Values of density of states near the Fermi level and work function in films that contain cobalt

Below are 8 films that contain cobalt with their density of states near the Fermi level and work function, each calculated with LDA using VASP 6.6.1. The crystal structures come from an earlier relaxation with a different method, PBEsol.

\begin{tabular}{lrrrr}
\hline
crystal & crystal structure & film & DOS within 0.2 eV of the Fermi level (states/eV per atom) & work function (eV) \\
\hline
AlCo(110) & CsCl type & 10.0 Å & 0.6 & 5.11 \\
FeCo(010) & P2\_1/m & 11.8 Å & 1.1 & 5.17 \\
CoW2B2(100) & Immm & 9.5 Å & 0.5 & 5.04 \\
Al2CoAg(110) & P4/mmm & 8.0 Å & 0.5 & 4.95 \\
CoSn2(101) & I4/mcm & 6.1 Å & 0.7 & 4.51 \\
CoNiSi2(001) & P2\_1 & 13.3 Å & 0.5 & 5.01 \\
CoB(001) & Pnma & 3.9 Å & 1.2 & 5.54 \\
Co2PBr(11-20) & P-6m2 & 9.6 Å & 0.8 & 5.47 \\
\hline
\end{tabular}

The table shows a tendency for the density of states near the Fermi level to be higher when the work function is larger. CoW2B2(100) runs against this trend. Its work function is larger than that of CoSn2(101) (5.04 eV against 4.51 eV), yet its density of states near the Fermi level is lower (0.5 states/eV per atom against 0.7 states/eV per atom).